Crystals of space group R-3 that contain fluorine, calculated volume per atom and band gap

Given below: volume per atom and band gap of 18 crystals of space group R-3 that contain fluorine. All values were calculated with PBEsol, using GPAW.

```
crystal  volume per atom (Å³)  band gap (eV)
NiF3                   10.629          0.272
NiPtF6                 11.802          0.963
ZnCrF6                 12.007          0.000
CoPtF6                 12.240          0.357
ZnPtF6                 12.329          2.134
ZnWF6                  13.082          0.000
PdPtF6                 13.241          0.000
CuSnF6                 13.404          0.000
CdPtF6                 13.777          2.233
MgTiF6                 14.282          4.688
KAsF6                  14.344          5.075
NaAsF6                 14.460          5.302
CrSnF6                 14.998          0.000
CdSnF6                 15.189          3.929
MgZrF6                 15.854          6.989
MgHfF6                 15.857          7.529
CaSnF6                 17.531          5.713
CsBiF6                 19.005          3.296
```

Crystals with a larger band gap mostly have a larger volume per atom as well. An exception: the band gap of ZnPtF6 is larger than that of CrSnF6 (2.134 eV against 0.000 eV), but its volume per atom is smaller (12.329 Å³ against 14.998 Å³).

PBEsol band gaps: usually smaller than measured.